Below are the minimum direct gap and formation energy of 9 crystals that contain gallium. All values come from PBE calculations run in VASP 6.6.1.

| crystal | structure | minimum direct gap (eV) | formation energy (eV/atom) |
|---|---|---|---|
| Al4GaInSb6 | P3m1 | 0.155 | -0.1441 |
| AlGaIn2S6 | P-6m2 | 0.207 | -0.5875 |
| AlGaIn2P4 | Pmm2 | 1.153 | -0.3591 |
| AlGa2In3N6 | P3m1 | 0.296 | -0.2487 |
| GaCuTe2 | I-42d | 0.190 | -0.2850 |
| Ga5AsP4 | Cm | 1.228 | -0.4038 |
| ScGa2B3N6 | P3m1 | 2.455 | -0.4913 |
| Al2Ga5InAs8 | Cm | 0.188 | -0.3475 |
| NbGaO4 | Pmc2_1 | 2.589 | -2.2538 |

Crystals with a larger minimum direct gap tend to have a lower formation energy, though not in every case. One exception is AlGaIn2P4 compared with AlGaIn2S6: AlGaIn2P4 has the larger minimum direct gap of the two (1.153 eV against 0.207 eV), yet its formation energy is higher (-0.3591 eV/atom against -0.5875 eV/atom). Looking at the minimum direct gap, NbGaO4 comes out on top with 2.589 eV, and Al4GaInSb6 comes last with 0.155 eV.